Energy above the bulk, band gap and mean nearest-neighbour distance of single layers

vdW-DF-C09 calculations in SIESTA supplied the energy above the bulk, band gap and mean nearest-neighbour distance of the 12 single layers in the following table.

\begin{tabular}{lrrr}
\hline
crystal & energy above the bulk (J/m²) & band gap (eV) & mean nearest-neighbour distance (Å) \\
\hline
MoSnO5 & 0.71 & 2.25 & 1.88 \\
MgSn3O4 & 0.54 & 2.76 & 2.10 \\
SnO & 0.62 & 3.00 & 2.26 \\
PbO & 0.44 & 2.63 & 2.35 \\
NbMoS4 & 0.57 & 0.00 & 2.43 \\
TaS2 & 0.54 & 0.00 & 2.47 \\
NbSn3S8 & 0.47 & 0.00 & 2.54 \\
MoSe2 & 0.47 & 1.55 & 2.55 \\
Mo2Te3Se & 0.47 & 1.18 & 2.65 \\
YBi2SbS6 & 0.44 & 1.12 & 2.70 \\
ZrTeSe & 0.44 & 0.00 & 2.75 \\
NiSb2Te4 & 0.56 & 0.00 & 2.86 \\
\hline
\end{tabular}

The mean nearest-neighbour distance and the band gap broadly run against each other: crystals whose mean nearest-neighbour distance is larger mostly have a smaller band gap. Mo2Te3Se and NbMoS4 do not fit the pattern. With 2.65 Å, Mo2Te3Se has a larger mean nearest-neighbour distance than NbMoS4 with 2.43 Å, yet the band gap of Mo2Te3Se (1.18 eV) is larger than that of NbMoS4 (0.00 eV). Averaged over the 4 crystals that contain oxygen, the band gap is 2.66 eV, against 0.48 eV for the others.